Films that contain silicon: ionisation energy and mean nearest-neighbour distance

The ionisation energy and mean nearest-neighbour distance of 18 films that contain silicon were calculated with r2SCAN, using VASP 6.6.1, and are collected in the table.

| crystal | crystal structure | film | ionisation energy (eV) | mean nearest-neighbour distance (Å) |
|---|---|---|---|---|
| SiO2(0001) | P3_221 | 9.1 Å | 8.7 | 1.5843 |
| TiSiO4(010) | Cmmm | 15.7 Å | 7.8 | 1.8151 |
| CaLi2SiO4(100) | I-42m | 7.6 Å | 7.2 | 1.7846 |
| Li2SiO3(110) | Cmc2_1 | 9.2 Å | 7.1 | 1.6859 |
| ZnSiO3(11-20) | R3m | 11.0 Å | 7.1 | 1.7476 |
| Y2Si2O7(010) | P2_1/c | 16.2 Å | 6.7 | 1.7349 |
| SnSiO4(100) | Pmn2_1 | 7.4 Å | 6.7 | 1.8160 |
| SiGeO4(001) | P-42_1m | 16.8 Å | 6.6 | 1.7916 |
| MgSiO3(11-20) | R3c | 4.8 Å | 6.5 | 1.7703 |
| ZnSiP2(110) | I-42d | 5.7 Å | 5.7 | 2.2249 |
| Si3C(11-20) | P3m1 | 6.7 Å | 4.9 | 1.9661 |
| MgSiN2(11-20) | R-3m | 5.7 Å | 4.8 | 1.8308 |
| Si3Ge4C(11-20) | P3m1 | 7.5 Å | 4.7 | 2.1966 |
| HfSiC2(11-20) | R3m | 9.9 Å | 3.8 | 1.9265 |
| HfSi2C3(110) | Cmc2_1 | 14.9 Å | 3.8 | 1.9021 |
| K2PtSi2(11-20) | P-3m1 | 5.7 Å | 3.0 | 2.6059 |
| Ca2Si(111) | antifluorite | 8.3 Å | 2.9 | 3.0958 |
| BaMgSi(100) | P4/nmm | 9.2 Å | 2.5 | 2.9118 |

The mean nearest-neighbour distance ranges from 1.5843 Å for SiO2(0001) to 3.0958 Å for Ca2Si(111). There is a general tendency for the ionisation energy to decrease as the mean nearest-neighbour distance increases. Compare TiSiO4(010) with Y2Si2O7(010): the mean nearest-neighbour distance is 1.8151 Å and 1.7349 Å respectively, so TiSiO4(010) has the larger mean nearest-neighbour distance, yet its ionisation energy is higher (7.8 eV against 6.7 eV). A similar mean nearest-neighbour distance need not mean a similar ionisation energy: TiSiO4(010) and MgSiN2(11-20) have mean nearest-neighbour distances of 1.8151 Å and 1.8308 Å but ionisation energies of 7.8 eV and 4.8 eV.